Computed density of states near the Fermi level, density and mean nearest-neighbour distance across crystals that contain tantalum

Here are calculated values for 8 crystals that contain tantalum, covering density of states near the Fermi level, density and mean nearest-neighbour distance, obtained with rev-vdW-DF2 using CP2K 2026.2.

```json
[
  {"crystal": "Ta4WN5 (P-6m2)", "DOS within 0.2 eV of the Fermi level (states/eV per atom)": 0.2, "density (g/cm³)": 15.3, "mean nearest-neighbour distance (Å)": 2.21},
  {"crystal": "HfTa2C3 (I4/mmm)", "DOS within 0.2 eV of the Fermi level (states/eV per atom)": 0.3, "density (g/cm³)": 14.0, "mean nearest-neighbour distance (Å)": 2.23},
  {"crystal": "TaNb4CN4 (Amm2)", "DOS within 0.2 eV of the Fermi level (states/eV per atom)": 0.3, "density (g/cm³)": 9.3, "mean nearest-neighbour distance (Å)": 2.23},
  {"crystal": "TaP (P-62m)", "DOS within 0.2 eV of the Fermi level (states/eV per atom)": 0.4, "density (g/cm³)": 9.8, "mean nearest-neighbour distance (Å)": 2.43},
  {"crystal": "TaMoSeS3 (P3m1)", "DOS within 0.2 eV of the Fermi level (states/eV per atom)": 0.4, "density (g/cm³)": 6.4, "mean nearest-neighbour distance (Å)": 2.47},
  {"crystal": "TaAs (P-62m)", "DOS within 0.2 eV of the Fermi level (states/eV per atom)": 0.5, "density (g/cm³)": 10.5, "mean nearest-neighbour distance (Å)": 2.54},
  {"crystal": "TaMo2 (Fmmm)", "DOS within 0.2 eV of the Fermi level (states/eV per atom)": 0.5, "density (g/cm³)": 12.6, "mean nearest-neighbour distance (Å)": 2.73},
  {"crystal": "TaAs (wurtzite)", "DOS within 0.2 eV of the Fermi level (states/eV per atom)": 1.1, "density (g/cm³)": 11.4, "mean nearest-neighbour distance (Å)": 2.63}
]
```

There is a general tendency for the mean nearest-neighbour distance to be larger where the density of states near the Fermi level is higher, with some exceptions. One pair that goes against the trend is TaAs (wurtzite) and TaMo2. The density of states near the Fermi level is 1.1 states/eV per atom for TaAs (wurtzite) and 0.5 states/eV per atom for TaMo2, while the mean nearest-neighbour distance is 2.63 Å and 2.73 Å, so the mean nearest-neighbour distance of TaAs (wurtzite) is smaller despite its higher density of states near the Fermi level. Of all the entries, TaAs (wurtzite) shows the highest density of states near the Fermi level (1.1 states/eV per atom) and Ta4WN5 the lowest (0.2 states/eV per atom).